Computed band gaps for crystals with the half-Heusler structure

The table below lists the band gaps of 8 crystals with the half-Heusler structure, calculated at the WC level with FLEUR. The crystal structures used in these calculations had previously been relaxed at the r2SCAN level. The mean atomic mass requires no calculation, as it is fixed by the chemical formula. With WC, calculated band gaps usually come out smaller than the measured values.

```
crystal  mean atomic mass (u)  band gap (eV)
NiSnSb                    100           0.00
TiCoSi                     45           0.00
ZnNiSb                     82           0.00
ZnAuAs                    112           0.00
CePdSn                    122           0.18
ScNiSb                     75           0.27
NbFeP                      60           0.47
TiPtGe                    105           0.88
```

The mean atomic mass does not follow the band gap in any evident way across this set.